Table of formation energy, density and mean nearest-neighbour distance, crystals of three elements

For 10 crystals of three elements, the formation energy, density and mean nearest-neighbour distance were calculated with PET-OMat-S using UPET 0.3.1. The results are collected in the following table. Unlike the other columns, the mean atomic mass is not obtained from the calculations but from the composition.

| crystal | structure | formation energy (eV/atom) | density (g/cm³) | mean nearest-neighbour distance (Å) | mean atomic mass (u) |
|---|---|---|---|---|---|
| LaMgGe | I4_1md | −0.551 | 5.01 | 2.865 | 78.6 |
| TiAlMo | P3m1 | 0.015 | 5.82 | 2.800 | 56.9 |
| TiPtSn | half-Heusler | −0.843 | 9.93 | 2.698 | 120.6 |
| Ta3NbSe8 | C2/m | −0.611 | 7.70 | 2.567 | 105.6 |
| SrVP2 | Cmce | −0.683 | 3.54 | 2.456 | 50.1 |
| Ti3Co4Pt | R-3m | −0.457 | 9.22 | 2.433 | 71.8 |
| FeCo3Si2 | C2/m | −0.357 | 7.45 | 2.349 | 48.1 |
| MgSnN2 | P-4m2 | −0.385 | 4.96 | 2.103 | 42.8 |
| Cr4C3N | Pm-3m | −0.007 | 6.27 | 2.044 | 32.3 |
| Si3Pb2C5 | P3m1 | 0.690 | 6.83 | 1.987 | 55.9 |

- In most cases, a crystal with a larger mean nearest-neighbour distance also has a higher mean atomic mass.
- Comparing LaMgGe with TiPtSn gives a counterexample. The mean nearest-neighbour distance is larger for LaMgGe (2.865 Å against 2.698 Å), while the mean atomic mass is lower (78.6 u against 120.6 u).
- The same departure is seen for TiAlMo relative to Ta3NbSe8. Although TiAlMo has the larger mean nearest-neighbour distance (2.800 Å against 2.567 Å for Ta3NbSe8), its mean atomic mass, 56.9 u, is lower than that of Ta3NbSe8, which is 105.6 u.
- The mean nearest-neighbour distance ranges from 1.987 Å for Si3Pb2C5 to 2.865 Å for LaMgGe.